## Degree of spin polarisation near the Fermi level and lattice parameter a for a set of crystals of space group P4/mmm that contain oxygen

For 6 crystals of space group P4/mmm that contain oxygen, the degree of spin polarisation near the Fermi level and lattice parameter a were calculated with LAK, using VASP, and the results are collected in the following table. It should be kept in mind that the mean atomic mass is determined by the formula, not by the calculations.

| crystal | degree of spin polarisation (%) | a (Å) | mean atomic mass (u) |
|---|---|---|---|
| Ba2TaRuO6 | 86.1 | 4.1126 | 65 |
| Ba2RuSnO6 | 80.8 | 4.1047 | 59 |
| SrRu2PbO6 | 67.1 | 4.0024 | 59 |
| BaSrRu2O6 | 66.1 | 4.0261 | 52 |
| Ba2TaFeO6 | 45.8 | 4.0658 | 61 |
| CrSO6 | 1.5 | 3.5396 | 23 |

Crystals with a larger lattice parameter a tend, on the whole, to have a higher degree of spin polarisation near the Fermi level as well. Ba2TaFeO6 departs from this trend. Its lattice parameter a is larger than that of SrRu2PbO6 (4.0658 Å against 4.0024 Å), yet its degree of spin polarisation near the Fermi level is lower (45.8 % against 67.1 %). The degree of spin polarisation near the Fermi level ranges from 1.5 % for CrSO6 to 86.1 % for Ba2TaRuO6.